## Crystals of space group P-6m2 that contain chlorine: net spin moment per atom and formation energy

These 11 crystals of space group P-6m2 that contain chlorine are listed with their net spin moment per atom and formation energy, which we calculated with PBE in VASP 6.6.1. No calculation is needed for the mean atomic mass, since the formula fixes it.

```
crystal,net moment per atom (μB),mean atomic mass (u),formation energy (eV/atom)
Mn2BiCl,0.000,88.6,0.115
Mn2SbCl,0.000,66.8,-0.047
Mn2AsCl,0.000,55.1,-0.257
CsRbNi2Cl6,0.400,54.8,-1.230
La2Mn2N3Cl3,0.736,53.6,-0.882
Mn2In2N3Cl3,0.674,48.8,-0.047
Mn2PCl,0.000,44.1,-0.372
Y2Mn2N3Cl3,0.720,43.6,-0.911
Sc2Ni2N3Cl3,0.236,35.6,-0.568
Sc2Fe2N3Cl3,0.689,35.0,-0.650
Sc2Mn2N3Cl3,0.675,34.8,-0.833
```

On the whole, the crystals with a larger net spin moment per atom are the ones with a lower formation energy. Take Sc2Fe2N3Cl3 and CsRbNi2Cl6: the net spin moment per atom is larger for Sc2Fe2N3Cl3 (0.689 μB against 0.400 μB), but the formation energy is higher (−0.650 eV/atom against −1.230 eV/atom).